# A table of density and mean nearest-neighbour distance for crystals that contain aluminium

Calculations with SevenNet-l3i5 in SevenNet supply the density and mean nearest-neighbour distance of 13 crystals that contain aluminium, which the following table sets side by side. We take the mean atomic mass straight from each formula rather than from the calculations.

```
crystal      structure  mean atomic mass (u)  density (g/cm³)  mean nearest-neighbour distance (Å)
Al2Re        CdI2 type                 80.06              9.4                               2.5939
Al3Ir             C2/m                 68.29              7.6                               2.6405
Al2Ni2Cu3Ag       Pmm2                 58.73              7.6                               2.5444
Al2CoRu         P4/mmm                 53.49              7.0                               2.5325
ZrAl2PbO6          R32                 44.84              7.0                               1.9885
Al3CoNiRu         P3m1                 49.94              6.7                               2.4963
AlGaIn2O6        P-6m2                 42.23              6.0                               1.9839
Sc3AlN4           C2/m                 27.23              4.2                               2.1697
Y3Al2         P4_2/mnm                 64.14              4.1                               3.0110
TiAl3O6             R3                 22.48              4.0                               1.8955
Al2GaB3N6         P3m1                 20.01              3.9                               1.6730
Sc3AlO6            R32                 25.78              3.9                               1.9950
Al2CS             R-3m                 24.51              3.2                               2.2398
```

Between Al2CS, at 3.2 g/cm³, and Al2Re, at 9.4 g/cm³, lie the densities of all the other crystals. Crystals with a higher density mostly have a higher mean atomic mass as well.

The trend does not hold for ZrAl2PbO6 and Y3Al2. The density of ZrAl2PbO6 (7.0 g/cm³) exceeds that of Y3Al2 (4.1 g/cm³), while the mean atomic mass of ZrAl2PbO6 (44.84 u) is lower than the 64.14 u of Y3Al2. Why is Y3Al2 less dense than ZrAl2PbO6 when its atoms are heavier? Its volume per atom of 26.029 Å³ exceeds the 10.709 Å³ of ZrAl2PbO6, and since density is mean atomic mass divided by volume per atom, this accounts for it.